# Calculated volume per atom, elastic constant C44, Young's modulus and elastic constant C12 for crystals of three elements

The table below lists the volume per atom, elastic constant C44, Young's modulus and elastic constant C12 of 6 crystals of three elements, calculated with PBE in VASP. PBE typically overestimates volumes slightly, so its densities are slightly low.

| crystal | volume per atom (Å³) | C44 (GPa) | Young's modulus (GPa) | C12 (GPa) |
|---|---|---|---|---|
| NbAu3Se4 (P-43m) | 28.72 | 13.27 | 42.22 | 15.8 |
| Sr4P2O (I4/mmm) | 26.79 | 28.37 | 82.03 | 16.6 |
| Na3CuCl4 (P-43m) | 27.28 | 6.05 | 11.95 | 20.5 |
| Zn5TeS4 (I-4m2) | 21.89 | 39.28 | 77.55 | 29.2 |
| ZnHg3Se4 (P-43m) | 28.85 | 23.57 | 42.95 | 39.7 |
| CaTiO3 (cubic perovskite) | 11.73 | 95.51 | 260.06 | 97.0 |

As a tendency, a larger volume per atom went with a lower elastic constant C44 in this table. The trend did not hold for ZnHg3Se4 and Na3CuCl4: ZnHg3Se4 had the larger volume per atom (28.85 Å³, against 27.28 Å³ for Na3CuCl4), but its elastic constant C44, 23.57 GPa, was higher than that of Na3CuCl4, 6.05 GPa. ZnHg3Se4 came out with the largest volume per atom, 28.85 Å³, while CaTiO3 had the smallest volume per atom, 11.73 Å³.